For 8 crystals that contain germanium, the table shows the formation energy and volume per atom. These were obtained from MACE-MPA-0+D3(BJ) calculations in MACE 0.3.16.

\begin{tabular}{lrr}
\hline
crystal & formation energy (eV/atom) & volume per atom (Å³) \\
\hline
Hf2SiGeO8 (Cm) & -2.819 & 25.89 \\
Si3GeO8 (Immm) & -2.638 & 8.35 \\
SiGe3C2O4 (C2) & -1.008 & 12.39 \\
Si5GeN8 (Pm) & -1.097 & 10.73 \\
GeO2 (I4\_1/amd) & -1.813 & 10.62 \\
ZrGeSn2O8 (I-4) & -2.250 & 11.09 \\
Sr6GeSnO2 (Pmma) & -1.611 & 25.67 \\
ZnGeO3 (R3c) & -1.711 & 9.75 \\
\hline
\end{tabular}

The volume per atom does not follow the formation energy in any clear way in this table. The volume per atom of Hf2SiGeO8 is 25.89 Å³, the largest in the table. The volume per atom of Si3GeO8 is 8.35 Å³, the smallest.